### Calculated formation energy and volume per atom of crystals of space group Pmmm

I ran optB88-vdW calculations in CP2K for 13 crystals of space group Pmmm, and the table gives the resulting formation energy and volume per atom. Note that the mean atomic mass column comes from the chemical formula, not from the calculations.

\begin{tabular}{lrrr}
\hline
crystal & mean atomic mass (u) & formation energy (eV/atom) & volume per atom (Å³) \\
\hline
CsPbI2Br & 135 & -1.453 & 46.53 \\
CsSnI2Br & 117 & -1.367 & 44.94 \\
Ba3SrBiSb & 138 & -0.903 & 44.10 \\
CsGeI2Br & 108 & -1.271 & 40.06 \\
Zr5Nb & 92 & 0.099 & 22.34 \\
Ta5Nb & 166 & 0.166 & 18.53 \\
NbWMo6 & 107 & -0.047 & 16.22 \\
AlCuAgPt & 98 & -0.337 & 15.02 \\
YSc2InN4 & 44 & -1.531 & 12.78 \\
YSc2AlN4 & 33 & -1.887 & 11.61 \\
ZrTa3C4 & 85 & -0.845 & 11.52 \\
HfTa3C4 & 96 & -0.895 & 11.38 \\
TiTa3C4 & 80 & -0.870 & 10.89 \\
\hline
\end{tabular}

At the upper end of the volume per atom values is CsPbI2Br with 46.53 Å³. At the lower end is TiTa3C4 with 10.89 Å³. On the whole, the mean atomic mass follows the volume per atom: where the volume per atom is larger, the mean atomic mass is usually higher too. Compare CsSnI2Br with Ta5Nb. The volume per atom is 44.94 Å³ for CsSnI2Br and 18.53 Å³ for Ta5Nb, so it is larger for CsSnI2Br, yet the mean atomic mass of CsSnI2Br, 117 u, is lower than the 166 u of Ta5Nb. For the 3 crystals that contain bromine, the volume per atom averages 43.84 Å³. The remaining crystals average 17.44 Å³. Along TiTa3C4 10.89 Å³, ZrTa3C4 11.52 Å³, HfTa3C4 11.38 Å³, where a single element moves down its group, the volume per atom goes up at some steps and down at others.